# Crystals of space group R-3 and their band gap, density and formation energy

The calculations used PBEsol in VASP 6.6.1 and cover 7 crystals of space group R-3. For each, the table gives the band gap, density and formation energy.

```
crystal	band gap (eV)	density (g/cm³)	formation energy (eV/atom)
TiMnB2O6	0.9	3.9	-2.462
AlGaB2O6	4.9	4.3	-2.529
LaScB2Se6	1.4	4.5	-0.824
Na2MoSnO6	2.3	5.1	-1.925
Ir3RuSe8	0.0	10.1	-0.335
La3Ir2	0.0	10.4	-0.622
Ag6Au	0.0	12.0	-0.026
```

Across the table, the density spans from 3.9 g/cm³ for TiMnB2O6 up to 12.0 g/cm³ for Ag6Au. Crystals with a higher density tend to have a higher formation energy as well. A departure from this pattern appears for AlGaB2O6 and TiMnB2O6. The density is higher for AlGaB2O6 (4.3 g/cm³) than for TiMnB2O6 (3.9 g/cm³), yet the formation energy is lower for AlGaB2O6 (-2.529 eV/atom) than for TiMnB2O6 (-2.462 eV/atom).